In the table below, 13 point defects in crystals that contain carbon are listed together with their defect formation energy and density of states near the Fermi level, which were calculated with PBE using SIESTA.

| crystal | crystal structure | defect | defect formation energy (eV) | DOS within 0.4 eV of the Fermi level (states/eV per atom) |
|---|---|---|---|---|
| Ge3C | P-4m2 | C-on-Ge antisite (next to 4 Ge), cell of 32 atoms | -1.7 | 0.1 |
| ZrTiC2 | R-3m | Ti vacancy, cell of 27 atoms | 8.9 | 0.3 |
| MgZrCu2C2 | P4/mmm | Mg-on-Zr antisite, cell of 24 atoms | 2.3 | 0.4 |
| WSiC2 | P6_3mc | W interstitial, cell of 33 atoms | 4.9 | 0.4 |
| Si13C3 | Pm | Si interstitial, cell of 33 atoms | 2.9 | 0.2 |
| Zr4C3N | Pm-3m | C-on-N antisite, cell of 32 atoms | 2.2 | 0.2 |
| AlWCN | P3m1 | N vacancy, cell of 35 atoms | 3.5 | 0.3 |
| TaNbC | P3m1 | Nb vacancy, cell of 26 atoms | 4.9 | 0.5 |
| ZrTa2C3 | P-3m1 | Ta-on-Zr antisite, cell of 24 atoms | 0.8 | 0.3 |
| Si9C | I-4m2 | Li interstitial, cell of 51 atoms | 0.1 | 0.1 |
| TaVC | P3m1 | V interstitial, cell of 28 atoms | 4.3 | 0.5 |
| TaWCN | Pmm2 | N-on-C antisite, cell of 32 atoms | -1.1 | 0.1 |
| Ti4CN3 | Cmmm | Ti vacancy (next to 2 C and 4 N), cell of 31 atoms | 4.8 | 0.3 |

A higher density of states near the Fermi level tends to go with a higher defect formation energy in this table. The V interstitial in TaVC and the Ti vacancy in ZrTiC2 run against this tendency. Although the V interstitial in TaVC has the higher density of states near the Fermi level (0.5 states/eV per atom, compared with 0.3 states/eV per atom for the Ti vacancy in ZrTiC2), its defect formation energy of 4.3 eV is lower than the 8.9 eV of the Ti vacancy in ZrTiC2.